Debye temperature, lattice parameter a and electronic permittivity computed for a set of crystals of space group Pm-3m that contain fluorine

Computed values of the Debye temperature, lattice parameter a and electronic permittivity are given for 9 crystals of space group Pm-3m that contain fluorine. We used PBEsol within Quantum ESPRESSO 7.5.

```
crystal	elastic Debye temperature (K)	a (Å)	electronic relative permittivity
Cs3KF4	187.53	5.8306	2.331
CsRb3F4	206.93	5.7093	2.217
K4IF3	224.34	6.0615	2.204
BaPb3F8	237.38	5.9595	3.128
Ba3CdF8	257.75	5.9727	2.533
CsK3F4	258.61	5.5182	2.136
CsNa3F4	292.07	5.2406	2.093
CsLi3F4	317.23	5.0843	2.202
K4H3F	323.85	5.4737	2.621
```

A larger lattice parameter a usually goes with a lower Debye temperature in this set. An exception appears for Ba3CdF8 and CsRb3F4. Their lattice parameters a are 5.9727 Å and 5.7093 Å, so the lattice parameter a of Ba3CdF8 is larger. Their Debye temperatures are 257.75 K and 206.93 K, so the Debye temperature of Ba3CdF8 is higher. The trend likewise fails for K4IF3 and Cs3KF4. With 6.0615 Å against 5.8306 Å, K4IF3 has the larger lattice parameter a. The Debye temperature of K4IF3 (224.34 K) is still higher than that of Cs3KF4 (187.53 K).